Values of density of states near the Fermi level, change in volume per atom and substitution energy obtained for point defects in crystals that contain nickel

Using the unnamed code with PBEsol, the density of states near the Fermi level, change in volume per atom and substitution energy were computed for 14 point defects in crystals that contain nickel. The table below summarises the results.

| crystal | crystal structure | defect | DOS within 0.4 eV of the Fermi level (states/eV per atom) | change in volume (%) | substitution energy (eV) |
|---|---|---|---|---|---|
| V3Ni | Pm-3n | Ti-doped, cell of 32 atoms | 1.286 | 0.674 | -0.14 |
| CoNi4Ru3 | P2/m | Rh-doped, cell of 32 atoms | 1.422 | 1.034 | 0.12 |
| ThNi2Ge2 | I4/mmm | Ga-doped, +0.75% biaxial strain in the (001) plane, cell of 25 atoms | 0.702 | -0.027 | 0.43 |
| Ni3IrSi4 | Pm | Ga-doped, cell of 32 atoms | 0.287 | 0.539 | 0.45 |
| Co3NiB2 | Cmmm | Cu-doped, cell of 36 atoms | 0.942 | 0.235 | 0.50 |
| NiPdGe | P4/nmm | As-doped, cell of 24 atoms | 0.322 | 0.445 | 0.53 |
| Al6Co3NiRu2 | Pmmm | Ge-doped, cell of 24 atoms | 0.443 | 0.104 | 0.60 |
| Co3NiSi8 | C2/m | Ga-doped, cell of 36 atoms | 0.293 | 0.678 | 0.62 |
| CoNiSi2 | Pmc2_1 | As-doped, cell of 32 atoms | 0.340 | 0.832 | 0.62 |
| In2Ni3Se2 | R-3m | Te-doped, cell of 28 atoms | 0.506 | 1.403 | 0.74 |
| HfNi2Si2 | I4/mmm | Mn-doped, cell of 25 atoms | 0.557 | 0.237 | 0.75 |
| NbNi3 | Pmmn | Mo-doped, cell of 32 atoms | 0.685 | -0.500 | 0.82 |
| ZnAl4Ni | I422 | Cd-doped, cell of 24 atoms | 0.379 | 2.704 | 1.23 |
| NiSi2 | fluorite | Be-doped, cell of 24 atoms | 0.286 | 0.467 | 2.11 |

Within this table, the density of states near the Fermi level showed no consistent dependence on the change in volume per atom. The largest change in volume per atom in the table was that of Cd-doped ZnAl4Ni (2.704 %), and the smallest was that of Mo-doped NbNi3 (-0.500 %). The defects carried no charge, and their energies were taken relative to the pure elements with which atoms were exchanged.